We report here the maximum shift of a host atom, outward shift of the neighbours, defect formation energy and gap between filled and empty levels of 15 sulfur vacancies, as calculated at the PBEsol level in the unnamed code.

```
crystal       crystal structure                                                     defect  max. shift of a host atom (Å)  mean outward shift of neighbours (Å)  defect formation energy (eV)  gap between filled and empty levels (eV)
Li2S               antifluorite                                S vacancy, cell of 47 atoms                           0.01                                  0.01                         4.698                                     1.186
PbS                   rock salt                                S vacancy, cell of 53 atoms                           0.06                                 -0.06                         2.158                                     0.000
W2MoS6                        –           S vacancy (next to 3 W), sheet, cell of 26 atoms                           0.07                                 -0.03                         3.013                                     1.307
GaInS2                        –          S vacancy (next to 3 In), sheet, cell of 35 atoms                           0.29                                 -0.25                         1.755                                     1.276
SiS                           –                         S vacancy, sheet, cell of 47 atoms                           0.40                                 -0.19                         1.164                                     0.246
Ca4ZrHf3S12                  Pm                S vacancy (site 10 of 12), cell of 39 atoms                           0.43                                  0.43                         3.185                                     0.000
SrSnS3                     Pnma                 S vacancy (next to 2 Sn), cell of 39 atoms                           0.47                                 -0.02                         1.623                                     0.343
MgZnCd2S4                  P3m1        S vacancy (next to 3 Cd and 1 Zn), cell of 31 atoms                           0.48                                 -0.24                         2.655                                     1.490
SiS2                      I-42d                                S vacancy, cell of 23 atoms                           0.50                                 -0.34                         1.215                                     2.667
HfSn3SeS7                   R3m                  S vacancy (site 2 of 3), cell of 23 atoms                           0.53                                  0.06                         1.315                                     0.213
Zn7Te4S3                   Imm2                  S vacancy (site 2 of 2), cell of 27 atoms                           0.56                                 -0.02                         3.354                                     0.762
SnS2                          –                         S vacancy, sheet, cell of 35 atoms                           0.56                                  0.09                         1.131                                     0.664
MgZnCd2TeS3                  Pm  S vacancy (next to 1 Cd, 2 Mg and 1 Zn), cell of 31 atoms                           0.66                                 -0.31                         3.333                                     1.551
Zn2SeS                      R3m                                S vacancy, cell of 27 atoms                           0.70                                 -0.21                         3.742                                     1.682
Mg2Zn2SiGeS8               C2/m  S vacancy (next to 1 Mg, 1 Si and 2 Zn), cell of 27 atoms                           1.75                                  0.66                         1.241                                     0.000
```

Values of the maximum shift of a host atom range from 0.01 Å for the S vacancy in Li2S to 1.75 Å for the S vacancy in Mg2Zn2SiGeS8. Within this set, the maximum shift of a host atom does not vary with the gap between filled and empty levels in any systematic way. The energies given are for neutral defects, with the pure elements serving as the source and sink of atoms.